The following 8 films that contain selenium are listed with their band gap, surface energy and mean nearest-neighbour distance, as calculated in CP2K 2026.2 with PBE+D3.

| crystal | crystal structure | film | band gap (eV) | surface energy (J/m²) | mean nearest-neighbour distance (Å) |
|---|---|---|---|---|---|
| Hg3SeS2(010) | Cm | 12.6 Å | 0.46 | 0.3 | 2.54 |
| CdHgSeS(11-20) | R3m | 6.5 Å | 1.18 | 0.4 | 2.56 |
| Cu2SeBr(11-20) | R3m | 3.9 Å | 0.00 | 0.5 | 2.33 |
| GaCuSe2(110) | I-42d | 6.0 Å | 0.74 | 0.6 | 2.39 |
| CaSe(001) | rock salt | 8.8 Å | 2.44 | 0.6 | 2.94 |
| Zn3SeS2(11-20) | P3m1 | 5.8 Å | 2.29 | 0.7 | 2.31 |
| LaCuSeO(100) | P4/nmm | 4.1 Å | 1.20 | 0.9 | 2.36 |
| LuSe(110) | rock salt | 4.0 Å | 0.00 | 1.1 | 2.74 |

In this table, band gap does not follow surface energy in any clear way. LuSe(110) has the highest surface energy in the table (1.1 J/m²), Hg3SeS2(010) the lowest (0.3 J/m²).